# Table of formation energy, Young's modulus and bulk modulus for crystals that contain strontium

This table gives formation energy, Young's modulus and bulk modulus for 12 crystals that contain strontium. The values are not measured. They were calculated with MACE-MPA-0+D3(BJ), using MACE. Unlike the other columns, the mean atomic mass is fixed by the formula and needs no calculation.

```
crystal,structure,formation energy (eV/atom),Young's modulus (GPa),mean atomic mass (u),bulk modulus (GPa)
SrCa2Te3,P-3m1,-1.7197,63.45,91.76,38.46
Sr4Sb2O,I4/mmm,-1.6825,71.30,87.14,44.40
BaSrSeO,P4/mmm,-2.2071,74.14,79.98,48.22
SrLi4N2,I4_1/amd,-0.5821,70.79,20.48,60.74
SrZr2PbO6,Amm2,-3.0650,159.83,57.33,124.77
Sr2ZrTiO6,Amm2,-3.3925,157.08,41.03,134.43
BaSrZrSnO6,P4mm,-2.9600,213.01,53.09,146.17
Sr2ZrSnO6,P4/m,-2.9869,216.72,48.12,146.64
Sr2ZrSnO6,C2/m,-3.0168,194.76,48.12,151.58
BaSrZr2O6,Fm-3m,-3.4477,227.28,50.34,159.12
SrCaHf2O6,Cmmm,-3.6079,246.92,58.07,164.22
BaSrHfTiO6,F-43m,-3.4764,258.36,54.73,172.53
```

SrLi4N2 has the highest formation energy, -0.5821 eV/atom. SrCaHf2O6 has the lowest, -3.6079 eV/atom. In general, the formation energy is lower where the Young's modulus is higher, although there are exceptions. The tendency does not hold for BaSrZrSnO6 and Sr2ZrTiO6. For BaSrZrSnO6, the Young's modulus is 213.01 GPa and the formation energy is -2.9600 eV/atom. For Sr2ZrTiO6, they are 157.08 GPa and -3.3925 eV/atom. So BaSrZrSnO6 has the higher Young's modulus but the higher formation energy.

Whether each of these crystals can be made is not something this kind of calculation can tell. Some of them exist only on paper.